**Densities of states near the Fermi level of crystals of space group R3m**

This table brings together 8 crystals of space group R3m and their densities of states near the Fermi level. The numbers come from LDA calculations run in SIESTA. For the geometry, we relied on structures that had already been relaxed with PBE+D3(BJ). Unlike the other columns, the mean atomic mass needs no calculation: it comes straight from the formula.

| crystal | DOS within 0.2 eV of the Fermi level (states/eV per atom) | mean atomic mass (u) |
|---|---|---|
| Al2B2PN3 | 0.07 | 19 |
| Al2B2AsN3 | 0.10 | 24 |
| Al2B2SbN3 | 0.10 | 30 |
| Al2TeSe2 | 0.21 | 68 |
| ReMoSe2S2 | 0.54 | 84 |
| NbSe2 | 0.89 | 84 |
| ScCuAsCl | 0.92 | 55 |
| TaAsBr | 0.97 | 112 |

If you sort the crystals by density of states near the Fermi level, the mean atomic mass generally climbs along with it, if not at every single step. Not every crystal fits, though. ScCuAsCl has a higher density of states near the Fermi level than ReMoSe2S2 (0.92 states/eV per atom against 0.54 states/eV per atom), yet a lower mean atomic mass (55 u against 84 u). Taking the 4 crystals that contain aluminium on their own, their density of states near the Fermi level averages 0.12 states/eV per atom. For the remaining crystals the mean is 0.83 states/eV per atom. No crystal here goes above the density of states near the Fermi level of TaAsBr, which is 0.97 states/eV per atom, or below that of Al2B2PN3, which is 0.07 states/eV per atom.